Crystals of three elements, formation energy, density of states near the Fermi level, density and volume per atom

We calculated formation energy, density of states near the Fermi level, density and volume per atom for 9 crystals of three elements with rVV10, running VASP 6.6.1. The values follow.

```
crystal   structure  formation energy (eV/atom)  DOS within 0.2 eV of the Fermi level (states/eV per atom)  density (g/cm³)  volume per atom (Å³)
ScBN2          C2/m                      -1.179                                                        0.1             3.65                 9.516
AlAs2P        P-3m1                      -0.044                                                        0.2             3.73                23.146
Sb2As2S3       R-3m                      -0.081                                                        0.2             4.76                24.387
SiPbSb2         R3m                       0.267                                                        0.3             5.47                36.322
HfSiGe2       P-4m2                       0.379                                                        0.4             5.65                25.837
Ga2TeSe2       R-3m                      -0.300                                                        0.3             5.67                24.914
NbSbSe4       P-6m2                      -0.321                                                        0.8             5.82                25.224
TaSiGe2       P-4m2                       0.663                                                        0.8             6.00                24.498
ZrMoTe4       P-6m2                      -0.401                                                        0.3             6.63                29.107
```

Of all entries, ZrMoTe4 has the highest density (6.63 g/cm³) and ScBN2 the lowest (3.65 g/cm³). Broadly, density of states near the Fermi level rises with density. An exception is ZrMoTe4. Its density, 6.63 g/cm³, is higher than that of HfSiGe2, 5.65 g/cm³, but its density of states near the Fermi level, 0.3 states/eV per atom, is lower than the 0.4 states/eV per atom of HfSiGe2.